**Net spin moment per atom, mean nearest-neighbour distance and density in a set of crystals of three elements**

Listed below are 9 crystals of three elements together with their net spin moment per atom, mean nearest-neighbour distance and density, as obtained from calculations with PBEsol in VASP 6.6.1. Mean atomic masses are also listed. They follow from the formula of each crystal rather than from the calculations.

| crystal | structure | net moment per atom (μB) | mean nearest-neighbour distance (Å) | density (g/cm³) | mean atomic mass (u) |
|---|---|---|---|---|---|
| TiCu2O4 | spinel | 0.286 | 1.9078 | 5.46 | 34.14 |
| NbVO4 | Pmma | 0.326 | 1.8589 | 3.27 | 34.64 |
| MgCo3O4 | Pm | 1.124 | 1.9100 | 4.98 | 33.14 |
| V2MoO6 | P4_2/mnm | 0.044 | 1.9143 | 5.43 | 32.65 |
| GdMg2Pt9 | R-3m | 0.578 | 2.7233 | 15.66 | 163.47 |
| MnFeCo2 | P4/mmm | 2.210 | 2.4347 | 8.54 | 57.16 |
| Fe2Mo2N | P4/mmm | 0.207 | 2.0606 | 9.29 | 63.52 |
| In2NiO4 | spinel | 0.286 | 2.0441 | 6.64 | 50.33 |
| LaMnO3 | R-3 | 0.200 | 2.0165 | 6.93 | 48.37 |

The crystals GdMg2Pt9 and NbVO4 mark the two ends of the range in mean nearest-neighbour distance, with 2.7233 Å and 1.8589 Å, respectively. Ordering the crystals by density shows that the mean nearest-neighbour distance mostly follows. Those with a higher density usually have a larger mean nearest-neighbour distance. Against this tendency, TiCu2O4 has a higher density than MgCo3O4 (5.46 g/cm³ and 4.98 g/cm³) but a smaller mean nearest-neighbour distance (1.9078 Å and 1.9100 Å).